This table covers 15 crystals of space group R3m. Its columns give the Young's modulus and bulk modulus. The numbers come from PET-OMAD-S calculations run in UPET 0.3.1.

| crystal | Young's modulus (GPa) | bulk modulus (GPa) |
|---|---|---|
| In5SbAsP3 | 65 | 55.03 |
| Al3GaSbAs3 | 87 | 61.38 |
| Sn4TeSeS6 | 60 | 36.66 |
| Mg2AsI | 25 | 23.56 |
| AlBN2 | 372 | 249.00 |
| Li2CdGe2Sn | 55 | 44.49 |
| Cs4SnTe3S | 13 | 10.57 |
| Al5B2Sb2As5 | 105 | 74.85 |
| MgAlIn3CdS8 | 67 | 72.03 |
| GeSnC2 | 242 | 147.77 |
| Ge4TeSe3 | 58 | 37.84 |
| Li3NbTe3S | 12 | 8.98 |
| Ta2Nb2C3 | 175 | 248.36 |
| CdSnSe2 | 34 | 39.99 |
| Al2AsP | 99 | 75.86 |

The bulk modulus and the Young's modulus tend to move together. Where the bulk modulus is higher, the Young's modulus is usually higher too. A few crystals may not follow this. Be careful with this trend. For Li2CdGe2Sn, the bulk modulus is 44.49 GPa and the Young's modulus is 55 GPa. For Sn4TeSeS6, the bulk modulus is 36.66 GPa and the Young's modulus is 60 GPa. Here the higher bulk modulus comes with a Young's modulus that is lower.

Which crystal has the highest Young's modulus? The answer is AlBN2, with 372 GPa. The lowest Young's modulus is found for Li3NbTe3S, with 12 GPa. Take the 4 crystals that contain tellurium. Their Young's modulus averages 36 GPa. The other crystals average 121 GPa. A similar bulk modulus does not mean a similar Young's modulus. AlBN2 has 249.00 GPa and Ta2Nb2C3 has 248.36 GPa. Yet their Young's modulus values are 372 GPa and 175 GPa.

One caution applies here. Some of these crystals exist only on paper. Calculations of this kind do not tell us whether all of them can be made.